In this example we look at 12 films with (100) faces. For each of them the table gives the ionisation energy and surface energy, all calculated with LDA using GPAW.

```
crystal        crystal structure    film  ionisation energy (eV)  surface energy (J/m²)
TiO2(100)                   Pbcn   4.5 Å                    8.15                   1.51
CO2(100)                P4_12_12   4.0 Å                    8.10                  -0.22
Li2LuCl5(100)               I4/m   8.1 Å                    7.68                   0.50
HfO2(100)               P4_2/nmc   7.1 Å                    6.03                   1.43
GaAlP2(100)               Pmn2_1   7.7 Å                    5.89                   0.93
Al3AsP2(100)                Imm2   5.8 Å                    5.66                   1.08
Bi2Se3(100)                 Pnma  17.5 Å                    5.42                   0.23
ZrO2(100)               P4_2/nmc   8.9 Å                    5.42                   1.75
MgGeN2(100)               Pna2_1   8.2 Å                    5.12                   1.94
In3SbAsP(100)               Imm2   4.3 Å                    4.92                   0.53
Bi2TeO2(100)              I4/mmm   3.9 Å                    4.89                   0.52
TiBrCl(100)               P4/nmm  11.0 Å                    4.13                   0.34
```

Knowing the ionisation energy of a crystal in this table does not tell us much about its surface energy, since the two show no clear relation here. Looking only at the ionisation energy, we could hardly tell TiO2(100) (8.15 eV) from CO2(100) (8.10 eV). Their surface energy, on the other hand, is clearly different, with 1.51 J/m² and -0.22 J/m². Of all the crystals listed, TiO2(100) has the highest ionisation energy (8.15 eV) and TiBrCl(100) the lowest (4.13 eV).